**Computed volume per atom and maximum zone-centre phonon frequency without LO shift in crystals that contain silver**

For this exercise I calculated the volume per atom and maximum zone-centre phonon frequency without LO shift of 10 crystals that contain silver with PBEsol, running CP2K 2026.2, and collected the results in the table below.

| crystal | volume per atom (Å³) | max. phonon at Γ, no LO shift (cm⁻¹) |
|---|---|---|
| RbAgBr2 (P-3m1) | 30.7 | 117.3 |
| Ta2Ag (Fmmm) | 17.3 | 177.2 |
| YAg3C (Pm-3m) | 17.0 | 431.7 |
| AgAu (P4/mmm) | 16.8 | 168.4 |
| HfAg3C (Pm-3m) | 16.0 | 474.7 |
| AgRu (P4/mmm) | 15.2 | 215.0 |
| CuAgPdGe (F-43m) | 14.8 | 178.4 |
| Ni2AgSn (Heusler) | 14.5 | 201.4 |
| CrAgO2 (R-3m) | 11.8 | 609.5 |
| CoAgO2 (R-3m) | 10.5 | 541.8 |

- The largest volume per atom in the table belongs to RbAgBr2 (30.7 Å³), the smallest to CoAgO2 (10.5 Å³).
- As a rule, where the maximum zone-centre phonon frequency without LO shift is higher, the volume per atom is smaller.
- Not every pair fits. The volume per atom of YAg3C is larger than that of CuAgPdGe (17.0 Å³ against 14.8 Å³), although the maximum zone-centre phonon frequency without LO shift of YAg3C is higher (431.7 cm⁻¹ against 178.4 cm⁻¹).
- HfAg3C and Ni2AgSn do not follow the tendency either: HfAg3C has the higher maximum zone-centre phonon frequency without LO shift (474.7 cm⁻¹ against 201.4 cm⁻¹), yet its volume per atom is larger (16.0 Å³ against 14.5 Å³).